## Calculated transverse speed of sound, lattice parameter a and bulk modulus of crystals of space group P-62m that contain nitrogen

For 7 crystals of space group P-62m that contain nitrogen, the transverse speed of sound, lattice parameter a and bulk modulus were calculated with PET-MAD-S 1.6 using UPET. The results are given in the table below. The mean atomic mass was not calculated but followed directly from the formula of each crystal.

| crystal | transverse speed of sound (km/s) | a (Å) | mean atomic mass (u) | bulk modulus (GPa) |
|---|---|---|---|---|
| TaNb4VN6 | 4.773 | 5.0731 | 57.30 | 269.28 |
| Hf3Ti2MoN6 | 4.258 | 5.1784 | 67.60 | 248.53 |
| Hf3TiMo2N6 | 4.030 | 5.1699 | 71.61 | 255.18 |
| W2MoN3 | 2.981 | 4.9362 | 84.28 | 325.17 |
| ZrHf5N6 | 3.729 | 5.3900 | 88.98 | 214.96 |
| Ta5NbN6 | 3.703 | 5.2192 | 90.14 | 276.96 |
| TaN | 3.521 | 5.2203 | 97.48 | 277.11 |

Crystals with a higher bulk modulus generally had a lower transverse speed of sound, although the trend was not strict. For TaNb4VN6 and ZrHf5N6, the relation was reversed: TaNb4VN6 had the higher bulk modulus (269.28 GPa, compared with 214.96 GPa), yet its transverse speed of sound (4.773 km/s) was higher than that of ZrHf5N6 (3.729 km/s).

A mean bulk modulus of 239.56 GPa was found for the 3 crystals that contain hafnium, against 287.13 GPa for the others. The bulk modulus was highest for W2MoN3 (325.17 GPa) and lowest for ZrHf5N6 (214.96 GPa).